### Exercise: minimum direct gap and electron affinity across films that contain boron

Using VASP with PBEsol, minimum direct gap and electron affinity were computed for 10 films that contain boron, and these values make up the table below.

```
crystal        crystal structure                   film  minimum direct gap (eV)  electron affinity (eV)
Al2BAsP2(100)               Imm2                  5.5 Å                    0.397                     5.2
GaB2N3(100)                 Imm2                  4.1 Å                    1.055                     4.7
GaBP2(11-20)                P3m1                  7.0 Å                    1.129                     4.3
AlBPN(11-20)                P3m1                  4.7 Å                    1.521                     4.0
B2PN(11-20)                 P3m1                  8.6 Å                    0.860                     4.0
AlBN2(010)                    Cm                  5.3 Å                    1.974                     3.1
NaBS2(110)                P2_1/c                  8.5 Å                    2.069                     3.0
BN(11-20)               wurtzite                  8.9 Å                    4.188                     2.9
LaBO3(010)                     –  8 Å, O at the surface                    3.556                     2.8
RbBSe3(010)               P2_1/c                 12.3 Å                    1.790                     2.1
```

The electron affinity ranges from 2.1 eV for RbBSe3(010) up to 5.2 eV for Al2BAsP2(100). Electron affinity and minimum direct gap tend to move in opposite directions here, a larger electron affinity mostly coming with a smaller minimum direct gap.

Compare NaBS2(110) with RbBSe3(010). With 3.0 eV against 2.1 eV, NaBS2(110) has the larger electron affinity, and still its minimum direct gap is larger: 2.069 eV against 1.790 eV. If only the 4 crystals that contain phosphorus are taken, the mean electron affinity is 4.4 eV. Without them it is 3.1 eV.